Here we look at 9 crystals of space group P-6. For each one, PBEsol calculations in VASP 6.6.1 gave the bulk modulus, maximum zone-centre phonon frequency without LO shift and minimum optical phonon frequency shown in the table.

| crystal | bulk modulus (GPa) | max. phonon at Γ, no LO shift (cm⁻¹) | min. optical phonon at Γ (cm⁻¹) |
|---|---|---|---|
| La2Br3F3 | 56.3 | 343 | 54 |
| Ca3Ag3Bi2P | 60.4 | 242 | 51 |
| Ca3Ag3BiP2 | 66.8 | 239 | 63 |
| Ca3Ag3SbP2 | 69.8 | 246 | 66 |
| Ca3Ag3AsP2 | 75.0 | 260 | 75 |
| Ta2VN3 | 306.3 | 699 | 151 |
| Ta2NbN3 | 318.7 | 689 | 150 |
| Ta2MoN3 | 319.8 | 673 | 142 |
| Ta2WN3 | 335.8 | 670 | 138 |

The highest bulk modulus in the table belongs to Ta2WN3 (335.8 GPa), the lowest to La2Br3F3 (56.3 GPa). In most cases a crystal with a higher minimum optical phonon frequency than another also has a higher bulk modulus. Ta2WN3 and Ta2VN3 break the rule: Ta2VN3 has a higher minimum optical phonon frequency (151 cm⁻¹ against 138 cm⁻¹) and still a lower bulk modulus (306.3 GPa against 335.8 GPa). The 4 crystals that contain tantalum have a mean bulk modulus of 320.1 GPa, the others one of 65.7 GPa.